# Young's modulus and bulk modulus of crystals that contain potassium

The table lists the Young's modulus and bulk modulus of 13 crystals that contain potassium. We calculate all values with PET-OMat-S in UPET.

| crystal | structure | Young's modulus (GPa) | bulk modulus (GPa) |
|---|---|---|---|
| K2InAuI6 | P4/mmm | 17 | 20 |
| K2Hg3Ge2Te8 | C2 | 12 | 12 |
| KNiO2 | I-42d | 45 | 54 |
| K2Hg3Ge2Se8 | C2 | 15 | 14 |
| K3SeF | Pm-3m | 35 | 22 |
| K4MnZnTe4 | I222 | 20 | 17 |
| KYCr2O6 | P4/mmm | 162 | 156 |
| KAlO2 | Fd-3m | 100 | 92 |
| KMnO2 | I-42d | 54 | 46 |
| K2NaAlP2 | Ibam | 41 | 25 |
| KNaCr2F8 | Immm | 49 | 39 |
| K2Li2HfTiN4 | I-42m | 56 | 61 |
| KTlO2 | Fd-3m | 20 | 44 |

Crystals with a higher Young's modulus tend to have a higher bulk modulus as well. Compared with KTlO2, K2NaAlP2 goes against the trend. It has a higher Young's modulus, 41 GPa instead of 20 GPa, and still its bulk modulus of 25 GPa is lower than the 44 GPa of KTlO2. The highest bulk modulus we find is that of KYCr2O6, 156 GPa, and the lowest bulk modulus is that of K2Hg3Ge2Te8, 12 GPa.